# Calculated density of states at the Fermi level and lattice parameter a of crystals of the NiAs type

The table below lists the density of states at the Fermi level and lattice parameter a of 6 crystals of the NiAs type, which I calculated with PBE in VASP 6.6.1. Note on the mean atomic mass: it follows from the formula and does not depend on the calculations.

| crystal | DOS at the Fermi level (states/eV per atom) | mean atomic mass (u) | a (Å) |
|---|---|---|---|
| PtSn | 0.39 | 157 | 4.18 |
| GeSn | 0.47 | 96 | 4.10 |
| GeSb | 0.45 | 97 | 4.01 |
| RhSn | 0.36 | 111 | 3.96 |
| MnSe | 0.55 | 67 | 3.79 |
| VC | 0.78 | 31 | 2.91 |

The lattice parameter a ranges from 2.91 Å for VC to 4.18 Å for PtSn. As a rule, though with some exceptions, I find a larger lattice parameter a for crystals whose mean atomic mass is higher. For RhSn and GeSn, the trend is reversed: RhSn has the higher mean atomic mass of the two (111 u and 96 u), but the lattice parameter a of RhSn (3.96 Å) is smaller than that of GeSn (4.10 Å). Separating the 3 crystals that contain tin from the rest gives mean lattice parameters a of 4.08 Å and 3.57 Å, respectively.